## The longitudinal speed of sound, mean nearest-neighbour distance and elastic constant C44 of crystals with the half-Heusler structure

Using Quantum ESPRESSO 7.5 and PBEsol, we calculated the longitudinal speed of sound, mean nearest-neighbour distance and elastic constant C44 for 16 crystals with the half-Heusler structure, and the table shows the results.

```
crystal  longitudinal speed of sound (km/s)  mean nearest-neighbour distance (Å)  C44 (GPa)
ScNiP                                  6.98                                 2.43      79.37
NbRuP                                  6.41                                 2.51      90.85
NbRuAs                                 5.84                                 2.56      82.38
HfNF                                   5.76                                 2.22      54.24
ScRhS                                  5.54                                 2.53      45.78
NbRuSb                                 5.54                                 2.65      69.85
MgNiAs                                 5.33                                 2.48      42.47
HfNiGe                                 5.18                                 2.51      91.42
TiIrAs                                 5.15                                 2.55      80.63
HfRhAs                                 4.78                                 2.61      72.98
HfRuTe                                 4.71                                 2.70      62.87
TaGaPt                                 4.63                                 2.60      98.84
NbRuBi                                 4.62                                 2.70      43.79
ZnAlPd                                 4.46                                 2.54      13.70
HfIrAs                                 4.41                                 2.63      70.56
BaSrSi                                 3.40                                 3.34       8.64
```

Look down the table and a trend appears: crystals whose longitudinal speed of sound is higher usually have a mean nearest-neighbour distance that is smaller. The trend does not hold for NbRuSb and ZnAlPd. With 5.54 km/s against 4.46 km/s, NbRuSb is the one whose longitudinal speed of sound is higher, but its mean nearest-neighbour distance is larger (2.65 Å against 2.54 Å). No crystal in the table exceeds the mean nearest-neighbour distance of BaSrSi, at 3.34 Å, and none falls below that of HfNF, at 2.22 Å. In NbRuP 2.51 Å, NbRuAs 2.56 Å, NbRuSb 2.65 Å, NbRuBi 2.70 Å, one element moves down its group while the rest stay the same, and each step raises the mean nearest-neighbour distance.